# Computed minimum direct gaps for a set of crystals of space group R3m that contain germanium

For 9 crystals of space group R3m that contain germanium, the minimum direct gaps were determined by calculation. The method was LDA and the code was Quantum ESPRESSO. Structural relaxation was carried out beforehand at the r2SCAN level. The mean atomic mass listed in the table is obtained from the composition alone and not from the calculations.

| crystal | minimum direct gap (eV) | mean atomic mass (u) |
|---|---|---|
| InGe3H3O6 | 2.436 | 33 |
| ScGe3H3O6 | 2.234 | 28 |
| Si9Ge | 1.296 | 33 |
| Ti4NiPt3Ge4 | 1.195 | 94 |
| NaGeI3 | 1.053 | 95 |
| KGeI3 | 1.041 | 98 |
| TlGeI3 | 0.970 | 132 |
| RbGeI3 | 0.897 | 108 |
| GeSnTeSe | 0.431 | 99 |

The largest minimum direct gap in the table belongs to InGe3H3O6 (2.436 eV), and the smallest to GeSnTeSe (0.431 eV). A larger minimum direct gap is, for the most part, accompanied by a lower mean atomic mass.

One exception is TlGeI3 relative to GeSnTeSe. The minimum direct gap is 0.970 eV for TlGeI3 and 0.431 eV for GeSnTeSe, but the mean atomic mass of TlGeI3, 132 u, is higher than the 99 u of GeSnTeSe. The minimum direct gap declines consistently through NaGeI3 1.053 eV, KGeI3 1.041 eV, RbGeI3 0.897 eV, a sequence in which only one element changes, down a single group. It should be borne in mind that such calculations cannot show whether every crystal considered here can be made, and some are purely hypothetical.